## Calculated Young's modulus and minimum optical phonon frequency of crystals that contain hafnium

Table 1 gives calculated values of Young's modulus and minimum optical phonon frequency for 11 crystals that contain hafnium. The calculations used PET-OMat-S and were run in UPET.

\begin{tabular}{lrrr}
\hline
crystal & structure & Young's modulus (GPa) & min. optical phonon at Γ (cm⁻¹) \\
\hline
ZrHf5N6 & P2/m & 342.71 & 102.61 \\
HfGeN2 & C2/m & 177.91 & -158.55 \\
ZrHf4C2N3 & Imm2 & 396.16 & 94.35 \\
HfTa2Si4Ge2 & C222 & 262.38 & 87.50 \\
Hf5C2N3 & I4/mmm & 393.59 & 87.14 \\
HfVAsP & Imm2 & 172.25 & 136.63 \\
HfTi6C7 & R-3m & 393.60 & 84.47 \\
Hf3Nb2N5 & R-3m & 317.30 & 79.30 \\
Na2HfWO6 & C2 & 75.47 & 92.25 \\
Hf2Ta3C5 & Immm & 459.03 & 90.19 \\
HfW2Si6 & C2/m & 306.26 & 113.43 \\
\hline
\end{tabular}

The minimum optical phonon frequency ranges from −158.55 cm⁻¹ for HfGeN2 to 136.63 cm⁻¹ for HfVAsP. Knowing the minimum optical phonon frequency of a crystal in this table says little about its Young's modulus. A negative value in the phonon table marks an imaginary frequency. Its presence means that this form of the structure is not stable.